The table lists the lattice parameter a and Poisson's ratio of 13 crystals with the Heusler structure, calculated with LDA in GPAW. The mean atomic mass depends only on the formula and is therefore not a calculated result.

| crystal | mean atomic mass (u) | a (Å) | Poisson's ratio |
|---|---|---|---|
| HfInAg2 | 127.3 | 6.596 | 0.3966 |
| Zn2AgAu | 108.9 | 6.171 | 0.4087 |
| TiTaMo2 | 105.2 | 6.271 | 0.3941 |
| TaGaCu2 | 94.4 | 5.973 | 0.4249 |
| ZrZnAg2 | 93.1 | 6.429 | 0.4085 |
| HfAlCu2 | 83.1 | 6.079 | 0.3398 |
| TiInCu2 | 72.4 | 6.089 | 0.3357 |
| ScNi2Sn | 70.3 | 6.099 | 0.3300 |
| AlFe2Sn | 64.3 | 5.861 | 0.2826 |
| TiGaCu2 | 61.2 | 5.882 | 0.3544 |
| TiZnCu2 | 60.1 | 5.832 | 0.3330 |
| TiGaNi2 | 58.7 | 5.756 | 0.3670 |
| TiAlCu2 | 50.5 | 5.899 | 0.3168 |

The mean atomic mass and the Poisson's ratio tend to increase together: crystals with a higher mean atomic mass mostly have a higher Poisson's ratio. The trend is broken by ScNi2Sn and TiGaNi2. With 70.3 u, ScNi2Sn has a higher mean atomic mass than TiGaNi2 with 58.7 u, but the Poisson's ratio of ScNi2Sn (0.3300) is lower than that of TiGaNi2 (0.3670). The Poisson's ratio is highest for TaGaCu2 (0.4249) and lowest for AlFe2Sn (0.2826).